Crystals that contain selenium: formation energy, density of states near the Fermi level and mean nearest-neighbour distance

The table lists the formation energy, density of states near the Fermi level and mean nearest-neighbour distance of 13 crystals that contain selenium, calculated with rev-vdW-DF2 in VASP. The mean atomic mass is not a calculated result. It follows directly from the formula.

| crystal | mean atomic mass (u) | formation energy (eV/atom) | DOS within 0.2 eV of the Fermi level (states/eV per atom) | mean nearest-neighbour distance (Å) |
|---|---|---|---|---|
| GaAgTeSe (Cm) | 96.04 | −0.114 | 0.44 | 2.680 |
| Cd4TeSeS2 (P4mm) | 90.04 | −0.464 | 0.15 | 2.700 |
| Mo3Se2S4 (P3m1) | 63.78 | −0.666 | 0.39 | 2.454 |
| NbReTe2Se2 (P2/m) | 115.38 | −0.298 | 0.43 | 2.627 |
| TiMoTe2Se2 (P3m1) | 92.83 | −0.624 | 0.38 | 2.622 |
| RuSe4 (C2/m) | 83.39 | −0.159 | 0.32 | 2.454 |
| Ti2CrSe4S2 (P3m1) | 58.64 | −1.008 | 0.44 | 2.467 |
| WSnSe4 (P3m1) | 103.07 | −0.209 | 0.29 | 2.641 |
| Ga4Te5Se (Cm) | 99.59 | −0.181 | 0.29 | 2.728 |
| VGe2SbSe5 (P3m1) | 79.20 | −0.318 | 0.36 | 2.696 |
| Fe2SeS (P4mm) | 55.68 | −0.457 | 0.63 | 2.194 |
| NiPt3Se4 (R3m) | 119.98 | −0.241 | 0.56 | 2.426 |
| ReMoSe2S2 (P3m1) | 84.04 | −0.547 | 0.52 | 2.448 |

The density of states near the Fermi level is highest for Fe2SeS, at 0.63 states/eV per atom, and lowest for Cd4TeSeS2, at 0.15 states/eV per atom. There is a tendency for the density of states near the Fermi level to be lower when the mean nearest-neighbour distance is larger. The tendency does not hold for GaAgTeSe and RuSe4. Although GaAgTeSe has a larger mean nearest-neighbour distance (2.680 Å against 2.454 Å), its density of states near the Fermi level of 0.44 states/eV per atom is higher than the 0.32 states/eV per atom of RuSe4. GaAgTeSe and Cd4TeSeS2 have nearly the same mean nearest-neighbour distance, 2.680 Å and 2.700 Å, but clearly different densities of states near the Fermi level: 0.44 states/eV per atom and 0.15 states/eV per atom.